### Minimum direct gaps of crystals that contain zirconium

We ran HSE06@PBE calculations in GPAW for 13 crystals that contain zirconium and report their minimum direct gaps in the following table. All structures were first relaxed with PBE and then used as they were. Unlike the other columns, the mean atomic mass is simply worked out from the formula.

| crystal | structure | mean atomic mass (u) | minimum direct gap (eV) |
|---|---|---|---|
| ZrHfCd2O6 | R3 | 59.05 | 4.1 |
| Y4ZrHfO10 | Amm2 | 49.08 | 6.0 |
| Zr3HfSe8 | P-4m2 | 90.33 | 1.3 |
| Li2ZrMoO6 | R3 | 29.70 | 4.5 |
| ZrSiGe2O8 | P3 | 32.71 | 5.4 |
| CaZrAl2O6 | R32 | 28.13 | 5.6 |
| Sr2ZrHfO6 | I4/m | 54.09 | 5.7 |
| ZrHfSe4 | P-4m2 | 97.60 | 1.3 |
| ZrHfPb2O6 | P4/mmm | 78.01 | 3.5 |
| ZrSiO4 | C2 | 30.55 | 6.4 |
| Cs2ZrWCl6 | P-3m1 | 75.36 | 1.0 |
| KZr2BiO6 | P4/mmm | 52.65 | 4.1 |
| ZrSe2 | P4_2/nmc | 83.06 | 1.5 |

Of all entries, ZrSiO4 has the largest minimum direct gap (6.4 eV), while Cs2ZrWCl6 has the smallest (1.0 eV). As a rule, the mean atomic mass tends to be lower where the minimum direct gap is larger. Compare Y4ZrHfO10 and Li2ZrMoO6: Y4ZrHfO10 has a larger minimum direct gap, 6.0 eV against 4.5 eV, and still its mean atomic mass of 49.08 u is higher than the 29.70 u of Li2ZrMoO6. For the 9 entries that contain oxygen, the minimum direct gap averages 5.0 eV. The remaining entries average 1.3 eV.